# Calculated band gaps for a set of crystals that contain strontium

Listed below are 10 crystals that contain strontium together with their band gaps. These quantities were computed with PBEsol, and the calculations were run in VASP 6.6.1. The mean atomic mass follows from the formula of each compound and is included for reference, not as a calculated result. Band gaps from PBEsol are, as a rule, somewhat smaller than the measured ones.

| crystal | band gap (eV) | mean atomic mass (u) |
|---|---|---|
| Sr2ZrOsO6 (P4/mmm) | 0.00 | 55.27 |
| Sr2NbWO6 (P4/m) | 0.00 | 54.80 |
| SrCaPd8Sn4 (I422) | 0.00 | 103.85 |
| SrW2O6 (P-31m) | 0.00 | 61.25 |
| SrCd2Si2 (I4/mmm) | 0.00 | 73.72 |
| SrGeO3 (cubic perovskite) | 0.18 | 41.65 |
| Sr4TaNbAl2O12 (I4/mmm) | 0.73 | 43.51 |
| Sr4Cu4Se2SOF4 (I4mm) | 0.76 | 55.42 |
| SrBe2N2 (I4/mcm) | 1.90 | 26.73 |
| SrSnF4 (R-3m) | 3.41 | 47.05 |

A higher mean atomic mass is, for the most part, accompanied by a smaller band gap. One deviation concerns Sr4Cu4Se2SOF4 and Sr2NbWO6. The mean atomic mass is higher for Sr4Cu4Se2SOF4, at 55.42 u against 54.80 u, but the band gap of Sr4Cu4Se2SOF4, 0.76 eV, is larger than that of Sr2NbWO6, 0.00 eV. In the comparison of SrSnF4 with SrGeO3, the expected relation is again not observed: SrSnF4 shows the higher mean atomic mass (47.05 u versus 41.65 u), and yet its band gap of 3.41 eV is larger than the value of 0.18 eV for SrGeO3.